Calculated values of the width of the top valence band and c/a ratio follow for 15 crystals of two elements. The method is LDA, and the program is the unnamed code.

| crystal | structure | top valence band width (eV) | c/a |
|---|---|---|---|
| Al2O3 | corundum | 0.7 | 2.726 |
| ZnS | wurtzite | 2.4 | 1.643 |
| SnO2 | rutile | 1.3 | 0.676 |
| Ga2O3 | corundum | 0.5 | 2.688 |
| TiO2 | anatase | 0.9 | 2.529 |
| BN | wurtzite | 5.6 | 1.655 |
| SiO2 | P3_221 | 0.6 | 1.102 |
| TiO2 | rutile | 1.7 | 0.641 |
| ZnO | wurtzite | 1.9 | 1.617 |
| SiC | wurtzite | 4.0 | 1.641 |
| CdS | wurtzite | 1.9 | 1.629 |
| AlN | wurtzite | 2.4 | 1.600 |
| CdSe | wurtzite | 1.9 | 1.634 |
| GaN | wurtzite | 2.9 | 1.630 |
| SiC | P6_3mc | 2.5 | 3.274 |

The largest c/a ratio belongs to SiC (P6_3mc) (3.274), the smallest c/a ratio to TiO2 (rutile) (0.641). In this table, the c/a ratio and the width of the top valence band show no clear relation. Series with one element going down a group: BN 1.655, AlN 1.600, GaN 1.630. The c/a ratio changes direction along it. With c/a ratio values of 1.655 and 1.629, BN and CdS are nearly alike in this respect, yet their width of the top valence band is 5.6 eV and 1.9 eV, respectively.